We now look at 16 films with (010) faces that contain molybdenum. Their work function and surface energy, as given below, come from PBE calculations carried out in VASP.

| crystal | crystal structure | film | work function (eV) | surface energy (J/m²) |
|---|---|---|---|---|
| VMoH(010) | Cm | 6.3 Å | 4.009 | 2.599 |
| WMoSi2Ge2(010) | Amm2 | 9.3 Å | 4.323 | 1.862 |
| TiMo4(010) | Fmmm | 9.0 Å | 4.567 | 2.567 |
| WMoSi4(010) | Pmmn | 7.9 Å | 4.476 | 2.355 |
| W4Mo(010) | Fmmm | 4.5 Å | 4.566 | 3.015 |
| AgMo4(010) | Fmmm | 8.8 Å | 4.447 | 2.136 |
| TaMo5(010) | Cmmm | 13.5 Å | 4.479 | 2.799 |
| W2MoSi5Ge(010) | Cm | 4.6 Å | 4.632 | 2.017 |
| W3Mo2(010) | Fmmm | 6.7 Å | 4.800 | 3.171 |
| NbW2Mo3(010) | Cmm2 | 9.0 Å | 4.585 | 2.858 |
| IrMoO5(010) | Amm2 | 7.9 Å | 5.258 | 0.529 |
| VMo4(010) | Fmmm | 6.7 Å | 4.704 | 2.903 |
| Ta2WMo2(010) | Cm | 9.1 Å | 4.599 | 2.792 |
| AlMo3(010) | Immm | 4.4 Å | 4.698 | 2.335 |
| NbMo(010) | Cmmm | 9.2 Å | 4.458 | 2.417 |
| NbWMo(010) | Fmm2 | 9.1 Å | 4.524 | 2.752 |

The surface energy does not follow the work function in any clear way across this table. The largest work function in the table belongs to IrMoO5(010) (5.258 eV). The smallest work function belongs to VMoH(010) (4.009 eV).